### Calculated shear modulus and bulk modulus across crystals that contain silicon

We calculated the shear modulus and bulk modulus of 21 crystals that contain silicon. The method was PET-OMat-S+D3(BJ), and the program was UPET. The results fill the table below.

```
crystal,shear modulus (GPa),bulk modulus (GPa)
Si3Ge3N8 (C2),127,224.04
Si3N4 (P6_3/m),118,239.74
ZrHf3Si4S4 (I4mm),103,139.88
Si3GeSn2C4 (P1),101,145.45
Si2N2O (Cmc2_1),90,99.45
MgZn2Si3N6 (Cm),90,166.84
MgSiN2 (P3m1),88,157.28
MgSiN2 (R3m),87,158.21
Ru4SiGe3 (R3),84,191.12
Mg2SiSnN4 (Aem2),76,143.38
Ti3Pt3SiGe2 (I-4m2),62,165.37
ZrSiC2 (P3m1),42,160.23
SiGe5P8 (Cc),27,47.60
ZrSiS4 (P2/m),26,41.82
Si4Se7S (P3m1),24,49.13
Zr3Si3N8 (P-6),22,104.15
SiSnSe2S2 (Pm),19,36.50
Cu2HgSiTe4 (Ama2),19,54.33
Cu2HgSiTe4 (Aem2),19,54.24
SiS2 (Ibam),12,18.04
Cs3La3Si2Cl4 (Cc),7,20.41
```

In most cases, the crystal with the higher bulk modulus also has the higher shear modulus. Not every crystal fits. ZrSiC2 has a higher bulk modulus than Si2N2O, 160.23 GPa against 99.45 GPa. Yet its shear modulus is lower, 42 GPa against 90 GPa. The bulk modulus ranges from 18.04 GPa for SiS2 up to 239.74 GPa for Si3N4.